**Transverse speed of sound, shear modulus, maximum zone-centre phonon frequency without LO shift and longitudinal speed of sound of crystals that contain iridium**

The transverse speed of sound, shear modulus, maximum zone-centre phonon frequency without LO shift and longitudinal speed of sound of 11 crystals that contain iridium were calculated with PET-OMat-S in UPET and are listed below.

```
crystal            transverse speed of sound (km/s)  shear modulus (GPa)  max. phonon at Γ, no LO shift (cm⁻¹)  longitudinal speed of sound (km/s)
CoIrGe2 (P2_1)                                1.778                   37                                   282                                3.75
TiIrSi2 (P2_1/m)                              2.493                   53                                   419                                5.26
MnGa4Ir3 (Im-3m)                              2.117                   61                                   238                                4.27
Pt3IrSi2Ge2 (Pm)                              2.260                   66                                   385                                4.46
Ir2SiGe (P2_1)                                2.178                   67                                   307                                4.61
Ir3WO8 (P2/m)                                 2.897                   91                                   735                                5.87
Al3Rh2Ir (C2/m)                               3.102                   94                                   340                                5.78
CoNiCuIr (Pmm2)                               2.746                   97                                   252                                4.97
TiIr2WO8 (Cmm2)                               3.265                   97                                   785                                6.29
Ti2IrSi2 (P4/mbm)                             3.707                  106                                   466                                6.42
Co2RhIr (Cm)                                  3.011                  123                                   235                                4.77
```

The longitudinal speed of sound tends to be higher where the transverse speed of sound is higher. Co2RhIr and TiIrSi2 go against this. Co2RhIr has the higher transverse speed of sound (3.011 km/s against 2.493 km/s), yet its longitudinal speed of sound is lower: 4.77 km/s against 5.26 km/s. The highest transverse speed of sound belongs to Ti2IrSi2, at 3.707 km/s. The lowest belongs to CoIrGe2, at 1.778 km/s. Of the crystals, 3 contain germanium. Their mean transverse speed of sound is 2.072 km/s, against 2.917 km/s for the others. These calculations do not show whether all of these crystals can be made. Some of them exist only on paper.